For 8 crystals of three elements, the longitudinal speed of sound, transverse speed of sound and maximum zone-centre phonon frequency without LO shift were calculated with MACE-MPA-0, using MACE. The results are given in the following table.

| crystal | longitudinal speed of sound (km/s) | transverse speed of sound (km/s) | max. phonon at Γ, no LO shift (cm⁻¹) |
|---|---|---|---|
| HfNbC2 (P-3m1) | 6.3 | 3.364 | 554 |
| Ti2NbO6 (C222) | 5.8 | 2.132 | 725 |
| Sr3PN (Pm-3m) | 4.3 | 2.476 | 202 |
| FeTeS (P2_1/c) | 4.8 | 2.824 | 346 |
| CoNi6Sn (P4/mmm) | 5.7 | 3.058 | 253 |
| Sr5TeSe4 (I4/m) | 4.0 | 2.404 | 154 |
| Ta5VN3 (Cm) | 5.6 | 2.794 | 557 |
| Hf5Se3S (Cm) | 3.7 | 2.032 | 248 |

Among these crystals, Sr5TeSe4 had the lowest maximum zone-centre phonon frequency without LO shift (154 cm⁻¹) and Ti2NbO6 the highest (725 cm⁻¹). Crystals with a higher longitudinal speed of sound generally also had a higher maximum zone-centre phonon frequency without LO shift. This did not hold for HfNbC2 and Ti2NbO6. The longitudinal speed of sound of HfNbC2, 6.3 km/s, exceeded that of Ti2NbO6, 5.8 km/s, but the maximum zone-centre phonon frequency without LO shift of HfNbC2 was lower, at 554 cm⁻¹ against 725 cm⁻¹. A similar longitudinal speed of sound did not imply a similar maximum zone-centre phonon frequency without LO shift: CoNi6Sn and Ta5VN3, with 5.7 km/s and 5.6 km/s, had a maximum zone-centre phonon frequency without LO shift of 253 cm⁻¹ and 557 cm⁻¹ respectively.